# Data set: volume per atom and net spin moment per atom outside the frozen 4f shells of crystals that contain arsenic

The table below gives calculated volume per atom and net spin moment per atom outside the frozen 4f shells for 11 crystals that contain arsenic, obtained with PBE as implemented in VASP 6.6.1. The mean atomic mass is not a calculated result. It follows directly from the chemical formula.

```
crystal       structure  mean atomic mass (u)  volume per atom (Å³)  net moment per atom, without frozen 4f (μB)
Nd2Co12As3P4        P-6                 64.02                  13.0                                        0.336
TmCo2As2         P4/nmm                 87.33                  15.5                                        0.107
TbCoAs         P6_3/mmc                 97.60                  18.5                                        0.147
CaDyCo3As4       I4/mmm                 75.45                  17.0                                        0.074
HoNiAs         P6_3/mmc                 99.52                  18.0                                        0.000
HoMn2AsC           Cmcm                 72.35                  13.9                                        0.485
Ho4CrAs9           C2/m                 99.00                  21.0                                        0.204
DyFeAs3            C2/m                 88.62                  18.8                                        0.000
Dy2FeSbAs          Cmcm                115.51                  22.5                                        0.000
Tb3Ni3As4         I-43d                 95.26                  18.6                                        0.000
DyMn8As2P3         Pmmn                 60.34                  13.5                                        0.888
```

- As a rule, though not without exception, a higher mean atomic mass is accompanied by a smaller net spin moment per atom outside the frozen 4f shells in this set.
- Ho4CrAs9 and CaDyCo3As4 go against this tendency. The mean atomic mass of Ho4CrAs9 is higher (99.00 u compared with 75.45 u), but its net spin moment per atom outside the frozen 4f shells, at 0.204 μB, is larger than the 0.074 μB of CaDyCo3As4.
- A further case is TbCoAs, whose mean atomic mass (97.60 u) is higher than that of DyFeAs3 (88.62 u) but whose net spin moment per atom outside the frozen 4f shells (0.147 μB) is larger than that of DyFeAs3 (0.000 μB).